The table lists the maximum atomic spin moment and degree of spin polarisation near the Fermi level of 10 crystals of three elements, calculated with LAK in VASP. Prior to these calculations, the structures were relaxed with rev-vdW-DF2.

| crystal | structure | max. spin moment of an atom (μB) | degree of spin polarisation (%) |
|---|---|---|---|
| TaCrTe4 | P2/m | 2.96 | 16.04 |
| CrPtS4 | P2/m | 2.86 | 18.67 |
| CrFeI4 | Cm | 3.79 | 49.52 |
| CrFeBr4 | Cm | 3.77 | 57.60 |
| VPtS4 | P2/m | 1.28 | 71.80 |
| Re2Te3Se | P3m1 | 1.25 | 95.58 |
| ReMoS4 | P-6m2 | 1.02 | 96.99 |
| ReMoSe4 | P-6m2 | 1.10 | 98.83 |
| ReMoTe4 | P-6m2 | 1.24 | 99.00 |
| ReWSe4 | P-6m2 | 1.12 | 99.75 |

The data showed a general tendency for the maximum atomic spin moment to be smaller where the degree of spin polarisation near the Fermi level was higher. One deviation concerned CrFeI4 and TaCrTe4. Although CrFeI4 had the higher degree of spin polarisation near the Fermi level, with 49.52 % against 16.04 %, its maximum atomic spin moment (3.79 μB) was larger than that of TaCrTe4 (2.96 μB).